## Crystals of space group P3m1: band gap, elastic constant C13, shear modulus and elastic constant C11

For 10 crystals of space group P3m1 we calculated the band gap, elastic constant C13, shear modulus and elastic constant C11 with optB88-vdW, using CP2K 2026.2, and the results are collected in the following table.

```
crystal	band gap (eV)	C13 (GPa)	shear modulus (GPa)	C11 (GPa)
TaVMo	0.000	172.14	63.5	288
NbWTe2Se2	0.000	11.04	20.8	128
AlGaInSb3	0.000	21.32	23.8	76
Sn3Se5S	0.357	17.56	17.7	96
Al3BAs2P2	0.644	35.77	50.2	149
BaTiS3	0.670	46.13	10.9	77
WMoSe2S2	0.844	12.35	35.3	202
SnIBr	1.946	10.89	7.4	30
CdIBr	1.982	10.61	8.9	44
GeIBr	2.177	10.82	10.0	43
```

- Averaged over the 3 crystals that contain bromine, the band gap is 2.035 eV. For the rest it is 0.359 eV.
- As a rule of thumb for this table, the band gap is smaller in crystals whose shear modulus is higher.
- The tendency does not hold everywhere. Compare Al3BAs2P2 and NbWTe2Se2: the shear modulus is 50.2 GPa for Al3BAs2P2 and 20.8 GPa for NbWTe2Se2, while the band gap is 0.644 eV for Al3BAs2P2 and 0.000 eV for NbWTe2Se2, so the band gap of Al3BAs2P2 is larger.

Calculations of this kind do not show whether all of these crystals can actually be made, and some of them exist only on paper.